For 13 crystals of space group Pm-3m, the table gives the elastic constant C11, Debye temperature and volume per atom as r2SCAN calculations in VASP 6.6.1 yield them.

| crystal | C11 (GPa) | elastic Debye temperature (K) | volume per atom (Å³) |
|---|---|---|---|
| Ba3GeO | 84 | 239.3 | 31.0 |
| Ti3SnC | 174 | 252.3 | 15.2 |
| Sn3PbS4 | 141 | 268.1 | 25.1 |
| Sr3SnO | 98 | 312.8 | 27.4 |
| Na3AgO | 73 | 337.1 | 19.2 |
| Y3InP4 | 187 | 397.5 | 22.7 |
| TaO | 602 | 523.5 | 12.5 |
| Sc3InN4 | 370 | 748.7 | 11.8 |
| Mg3CuO4 | 308 | 797.3 | 9.2 |
| LaB6 | 493 | 823.0 | 10.2 |
| VO | 612 | 837.3 | 9.9 |
| SrB6 | 433 | 883.5 | 10.5 |
| Ti4CN3 | 625 | 991.8 | 9.7 |

The Debye temperature ranges from 239.3 K for Ba3GeO to 991.8 K for Ti4CN3. A higher Debye temperature usually goes with a smaller volume per atom, although the trend is not strict. SrB6 and Mg3CuO4 run against this trend: SrB6 has the higher Debye temperature (883.5 K against 797.3 K), yet its volume per atom is larger, 10.5 Å³ against 9.2 Å³. Another pair runs against the tendency. Although Sr3SnO shows the higher Debye temperature (312.8 K, compared with 252.3 K for Ti3SnC), its volume per atom of 27.4 Å³ is larger than that of Ti3SnC (15.2 Å³).